## Crystals of space group Cm that contain antimony, calculated Young's modulus and maximum zone-centre phonon frequency without LO shift

For 17 crystals of space group Cm that contain antimony, Young's modulus and maximum zone-centre phonon frequency without LO shift were calculated with PET-MAD-S 1.6 using UPET 0.3.1. The results are listed below. Mean atomic mass comes directly from the chemical formula, not from the calculations.

```
crystal	Young's modulus (GPa)	max. phonon at Γ, no LO shift (cm⁻¹)	mean atomic mass (u)
Au4Pb2SbP3	52.65	447.35	141.70
GaIn2BiSb2	56.48	201.92	125.31
GeSn2Sb	53.69	152.06	107.95
TaNb3Sb2As2	194.13	265.52	106.63
AlGa3In2Sb6	65.26	314.06	99.70
Ga5InSb6	71.29	217.28	99.50
AlGa2InSb4	66.94	310.04	96.04
In3SbAsP	63.04	303.44	95.35
LaAl2GaSb4	54.44	307.22	93.70
In4SbAsP2	65.52	304.01	89.74
AlGa3Sb2As2	82.11	354.82	78.69
Al3GaSb3P	79.52	396.44	68.37
Al2GaSb2P	86.15	400.45	66.36
AlGa3Sb2N2	101.81	647.99	63.46
AlGaSbP	92.87	387.68	62.36
Al5SbAs3P3	99.03	459.81	47.86
Al6SbAs3P2	99.09	396.60	47.53
```

Values of Young's modulus range from 52.65 GPa for Au4Pb2SbP3 to 194.13 GPa for TaNb3Sb2As2. The table shows a tendency for Young's modulus to be lower where mean atomic mass is higher.

The tendency does not hold for TaNb3Sb2As2 and Al3GaSb3P. With mean atomic mass values of 106.63 u and 68.37 u, the Young's modulus of TaNb3Sb2As2 is higher: 194.13 GPa against 79.52 GPa. The 6 entries that contain arsenic have an average Young's modulus of 100.49 GPa, compared with 71.01 GPa for all other entries. For GeSn2Sb and TaNb3Sb2As2, mean atomic mass is nearly equal at 107.95 u and 106.63 u, while Young's modulus differs clearly, 53.69 GPa against 194.13 GPa.